### Calculated longitudinal speed of sound, shear modulus and Debye temperature for crystals with the fcc structure

This table holds longitudinal speed of sound, shear modulus and Debye temperature of 8 crystals with the fcc structure. Each value is an r2SCAN result from VASP.

```
crystal  longitudinal speed of sound (km/s)  shear modulus (GPa)  elastic Debye temperature (K)
Ir                                     5.58                  238                          442.2
Fe                                     7.76                  185                          684.6
Tc                                     6.69                  142                          484.2
Ti                                     6.01                   40                          381.5
Pm                                     2.91                   18                          164.4
Y                                      3.70                   17                          204.6
Pb                                     2.33                   12                          109.2
La                                     2.41                   10                          128.4
```

Sorting by shear modulus brings out a trend. A higher shear modulus generally means a higher Debye temperature. The tendency does not always hold. For Ir, the shear modulus is higher than for Fe (238 GPa against 185 GPa), and still its Debye temperature is lower (442.2 K against 684.6 K). The shear modulus ranges from 10 GPa for La to 238 GPa for Ir.